Calculated with PBE+D3(BJ) in SIESTA 5.4.2, the band gap, mean nearest-neighbour distance and density of 10 crystals that contain arsenic are set out below. The column of mean atomic mass follows directly from each formula rather than from the calculations.

| crystal | band gap (eV) | mean atomic mass (u) | mean nearest-neighbour distance (Å) | density (g/cm³) |
|---|---|---|---|---|
| In3SbAsP (Cm) | 0.000 | 95.35 | 2.635 | 5.29 |
| InAs (zinc blende) | 0.000 | 94.87 | 2.657 | 5.46 |
| In4As3P (R3m) | 0.000 | 89.38 | 2.626 | 5.24 |
| CdAs2 (I4_122) | 0.381 | 87.42 | 2.557 | 5.88 |
| AlInAs2 (Pmn2_1) | 0.670 | 72.91 | 2.507 | 4.69 |
| Ga4BAs5 (R3m) | 0.000 | 66.43 | 2.357 | 5.12 |
| Ga2AsP (R3m) | 0.961 | 61.34 | 2.400 | 4.64 |
| AlBAs2 (Pmn2_1) | 0.583 | 46.91 | 2.179 | 4.29 |
| BAs (zinc blende) | 1.406 | 42.87 | 2.079 | 5.15 |
| Al6AsP5 (P-4m2) | 1.380 | 32.64 | 2.379 | 2.60 |

Crystals with a higher mean atomic mass tend to have a larger mean nearest-neighbour distance as well. AlBAs2 is an exception: its mean atomic mass is higher than that of Al6AsP5 (46.91 u against 32.64 u), yet its mean nearest-neighbour distance is smaller (2.179 Å against 2.379 Å). The largest mean nearest-neighbour distance in the table belongs to InAs, at 2.657 Å, and the smallest to BAs, at 2.079 Å.